### Calculated density, Poisson's ratio and elastic constant C13 for crystals of space group P4/nmm

Here you will find 14 crystals of space group P4/nmm, each with its density, Poisson's ratio and elastic constant C13 as calculated in UPET at the PET-OMat-S level.

| crystal | density (g/cm³) | Poisson's ratio | C13 (GPa) |
|---|---|---|---|
| KMgAs | 2.8 | 0.223 | 15 |
| BaClF | 4.4 | 0.306 | 31 |
| ThInTe | 8.7 | 0.302 | 44 |
| YMnC | 5.7 | 0.274 | 52 |
| MnZnGe | 7.2 | 0.296 | 60 |
| ZrAl2Cu | 5.2 | 0.275 | 70 |
| ZrTiAg | 7.1 | 0.351 | 78 |
| VSiGe | 6.0 | 0.225 | 81 |
| NbSiAs | 6.6 | 0.244 | 89 |
| ThAl2Au2 | 11.1 | 0.311 | 89 |
| Ti2CoCu | 6.5 | 0.307 | 109 |
| TaNi | 13.7 | 0.347 | 139 |
| CoRu | 10.7 | 0.237 | 160 |
| NiPd | 10.5 | 0.339 | 160 |

In general, where the density is higher, the elastic constant C13 is higher too, with some exceptions. It does not hold for ThInTe and VSiGe. Here the crystal with the higher density, ThInTe (8.7 g/cm³ against 6.0 g/cm³), is also the one whose elastic constant C13 is lower (44 GPa against 81 GPa). Looking at the density, KMgAs is at the low end of the table with 2.8 g/cm³ and TaNi at the high end with 13.7 g/cm³.